**Table of mean nearest-neighbour distance and lattice parameter c for a set of crystals of space group Cmcm that contain tin**

Calculations with PBEsol in CP2K 2026.2 have now been completed for 6 crystals of space group Cmcm that contain tin, and the table presents the resulting mean nearest-neighbour distance and lattice parameter c.

| crystal | mean nearest-neighbour distance (Å) | c (Å) |
|---|---|---|
| Si3Sn | 2.4457 | 3.9583 |
| SrSn | 3.2286 | 4.5504 |
| SnSbClO2 | 2.4319 | 5.5030 |
| Ca3Sn2O7 | 2.1315 | 5.6943 |
| Sr3Sn2O7 | 2.1794 | 5.7910 |
| Sn2Pb3O7 | 2.2086 | 5.8427 |

The mean nearest-neighbour distance ranges from 2.1315 Å for Ca3Sn2O7 to 3.2286 Å for SrSn. A larger lattice parameter c is, for the most part, accompanied by a smaller mean nearest-neighbour distance. This does not hold for Sn2Pb3O7 and Ca3Sn2O7. The lattice parameter c is 5.8427 Å for Sn2Pb3O7 and 5.6943 Å for Ca3Sn2O7, while the mean nearest-neighbour distance is 2.2086 Å and 2.1315 Å, so the mean nearest-neighbour distance of Sn2Pb3O7 is larger.